Elastic constant C44, shear modulus and effective electron mass: calculated values for crystals of three elements

The table lists the elastic constant C44, shear modulus and effective electron mass of 8 crystals of three elements, calculated with r2SCAN+D3(BJ) in VASP 6.6.1. Unlike the calculated properties, the mean atomic mass requires nothing beyond the formula.

```
crystal                    C44 (GPa)  shear modulus (GPa)  electron mass (mₑ)  mean atomic mass (u)
Zr2SeS3 (P-3m1)                10.00                25.16                 0.5                    60
Be2AsI (P3m1)                   7.43                21.51                 0.4                    55
ZrSi3S8 (P-3m1)                 9.93                27.17                 0.4                    36
GaInTe2 (P-6m2)                 7.10                13.78                 0.3                   110
SiBiTe3 (P-31m)                 8.27                12.45                 0.2                   124
SrSnO3 (cubic perovskite)      95.92               105.31                 0.2                    51
BaSnO3 (cubic perovskite)     106.15               106.56                 0.2                    61
MgGeAs2 (I-42d)                42.87                29.57                 0.1                    62
```

As a rule, a higher shear modulus goes with a higher elastic constant C44, though not in every case. The tendency does not hold for Be2AsI and SiBiTe3. The shear modulus of Be2AsI, 21.51 GPa, is higher than that of SiBiTe3, 12.45 GPa, but its elastic constant C44, 7.43 GPa, is lower than the 8.27 GPa of SiBiTe3. The shear modulus ranges from 12.45 GPa for SiBiTe3 to 106.56 GPa for BaSnO3.